With PBEsol in VASP, the densities of states near the Fermi level were calculated for 11 crystals of three elements. The table collects the results. No calculation is needed for the mean atomic mass, which follows from the formula alone.

| crystal | DOS within 0.2 eV of the Fermi level (states/eV per atom) | mean atomic mass (u) |
|---|---|---|
| SiGe5C2 (R3m) | 0.12 | 51.91 |
| AlGaCu (Pmmm) | 0.32 | 53.42 |
| HfSiS4 (Cmmm) | 0.12 | 55.80 |
| MnCrGe (P6_3/mmc) | 1.32 | 59.85 |
| Ni6SbSe2 (I4mm) | 0.81 | 70.21 |
| W3Mo2N5 (Cm) | 0.51 | 81.35 |
| LiCdAg2 (Heusler) | 0.30 | 83.77 |
| Nb3Ge4Sn (Pmm2) | 0.60 | 85.99 |
| AlIr2Si2 (P-3m1) | 0.21 | 93.52 |
| InCu2Au (F-43m) | 0.26 | 109.72 |
| Cd3Te2Se (C2) | 0.02 | 111.90 |

In this table, mean atomic mass and density of states near the Fermi level show no clear relation. The 3 crystals that contain silicon have a mean density of states near the Fermi level of 0.15 states/eV per atom. For the others, the mean is 0.52 states/eV per atom. At the top end of the density of states near the Fermi level range stands MnCrGe with 1.32 states/eV per atom. The bottom end is Cd3Te2Se with 0.02 states/eV per atom.